# Crystals of two elements: refractive index at 589 nm with excitons and median optical transition energy

VASP calculations at the HSE06+BSE level provide the refractive index at 589 nm with excitons and median optical transition energy listed here for 6 crystals of two elements. The crystal structures had been relaxed with HSE06 before these calculations.

```
crystal	refractive index at 589 nm, with excitons	median optical transition energy (eV)
MgSe (zinc blende)	2.4	5.29
TiO2 (I4_1/amd)	2.5	5.88
Mg2C3 (Pnnm)	2.6	6.13
BP (zinc blende)	3.2	6.16
SiC (P3m1)	2.7	7.25
MgO (rock salt)	1.9	10.40
```

Median optical transition energy ranges from 5.29 eV for MgSe to 10.40 eV for MgO. Across the table, knowing the refractive index at 589 nm with excitons of a crystal says little about its median optical transition energy.